## Point defects in crystals that contain cobalt: maximum shift of a host atom and defect formation energy

The table below lists the calculated maximum shift of a host atom and defect formation energy of 12 point defects in crystals that contain cobalt. All values were obtained with PBE in Quantum ESPRESSO.

<table>
<tr><th>crystal</th><th>crystal structure</th><th>defect</th><th>max. shift of a host atom (Å)</th><th>defect formation energy (eV)</th></tr>
<tr><td>Al3Co</td><td>P4/mmm</td><td>Co vacancy, cell of 31 atoms</td><td>0.13</td><td>1.384</td></tr>
<tr><td>Co23B6</td><td>Fm-3m</td><td>B vacancy, cell of 28 atoms</td><td>0.06</td><td>1.014</td></tr>
<tr><td>Co3Sn2S2</td><td>R-3m</td><td>S vacancy, cell of 27 atoms</td><td>0.15</td><td>2.300</td></tr>
<tr><td>VFeCoSi</td><td>F-43m</td><td>Co-on-Fe antisite, cell of 32 atoms</td><td>0.02</td><td>0.102</td></tr>
<tr><td>CoSi</td><td>P2_13</td><td>Co vacancy, cell of 31 atoms</td><td>0.09</td><td>1.410</td></tr>
<tr><td>TiNbCo4</td><td>F-43m</td><td>Co-on-Ti antisite, cell of 24 atoms</td><td>0.16</td><td>1.037</td></tr>
<tr><td>Sr2Co2O5</td><td>P4/mmm</td><td>O vacancy (next to 2 Co), cell of 35 atoms</td><td>0.15</td><td>2.286</td></tr>
<tr><td>CoMoSi</td><td>half-Heusler</td><td>Si vacancy, cell of 23 atoms</td><td>0.07</td><td>1.992</td></tr>
<tr><td>Co3NiSi4</td><td>R3</td><td>Si vacancy (next to 6 Co, 1 Ni and 6 Si), cell of 31 atoms</td><td>0.12</td><td>1.307</td></tr>
<tr><td>Co</td><td>I4/mmm</td><td>H interstitial, +2.4% biaxial strain in the (001) plane, cell of 28 atoms</td><td>0.06</td><td>0.155</td></tr>
<tr><td>FeCo</td><td>CsCl type</td><td>Co-on-Fe antisite, cell of 32 atoms</td><td>0.03</td><td>0.519</td></tr>
<tr><td>CoPtO2</td><td>R-3m</td><td>Pt vacancy, cell of 27 atoms</td><td>0.07</td><td>1.570</td></tr>
</table>

A higher defect formation energy usually goes along with a larger maximum shift of a host atom, although the pattern is not strict. One departure from the rule concerns the Si vacancy in CoMoSi and the Co-on-Ti antisite in TiNbCo4. Although the Si vacancy in CoMoSi has the higher defect formation energy (1.992 eV, compared with 1.037 eV), its maximum shift of a host atom of 0.07 Å is smaller than the 0.16 Å of the Co-on-Ti antisite in TiNbCo4. Among these crystals, the S vacancy in Co3Sn2S2 has the highest defect formation energy, at 2.300 eV, and the Co-on-Fe antisite in VFeCoSi the lowest, at 0.102 eV. These energies describe neutral defects, where atoms are exchanged with the pure elements.